## Results for films with (001) faces: density of states near the Fermi level and work function

The density of states near the Fermi level and work function of 9 films with (001) faces were computed with WC. GPAW was used for all runs, and the table shows the results. Before these calculations, the structures had been relaxed with PBE.

```
crystal        crystal structure                     film  DOS within 0.2 eV of the Fermi level (states/eV per atom)  work function (eV)
Mo(001)                      bcc                    4.7 Å                                                       2.25                4.10
Fe(001)                        –   7 Å, Fe at the surface                                                       1.18                3.43
Fe3Co2(001)                    –   7 Å, Co at the surface                                                       1.03                3.44
TiAl4(001)                  Immm                    7.0 Å                                                       1.02                4.60
CaAg(001)                   Cmcm                   11.7 Å                                                       0.69                3.13
In2AuSn2(001)               C2/m                   19.1 Å                                                       0.49                4.01
AlNiCu3(001)                   –  11 Å, Al at the surface                                                       0.44                4.44
Al5Cd(001)                  P2/m                   21.6 Å                                                       0.44                4.04
ZrC(001)               rock salt                   14.1 Å                                                       0.16                4.07
```

The work function ranges from 3.13 eV for CaAg(001) to 4.60 eV for TiAl4(001). In this table, the density of states near the Fermi level and the work function show no clear relation.